# Net spin moments per atom of crystals of space group C2/m

We consider 7 crystals of space group C2/m. Their net spin moments per atom were calculated at the r2SCAN level with VASP and are listed in the table. Prior to these calculations, the structures were relaxed with PBE. The mean atomic mass is given for reference and follows from the formula, not from the calculations.

| crystal | mean atomic mass (u) | net moment per atom (μB) |
|---|---|---|
| Li2VCrO4 | 23 | 0.0 |
| NaFeO2 | 28 | 0.0 |
| NaNiO2 | 28 | 0.2 |
| Al3Co2Cu | 44 | 0.4 |
| Ba3CdFe2O6 | 61 | 0.6 |
| TiWSn6 | 118 | 0.1 |
| Fe3CoPt4 | 126 | 1.6 |

Taking only the 3 crystals that contain iron, the mean net spin moment per atom comes to 0.7 μB. Over all other entries it is 0.2 μB. As a rule, though not without exceptions, the crystals with the larger net spin moments per atom also show the higher mean atomic masses. Al3Co2Cu runs against this trend. Its net spin moment per atom is larger than that of TiWSn6 (0.4 μB against 0.1 μB), yet its mean atomic mass is lower (44 u against 118 u).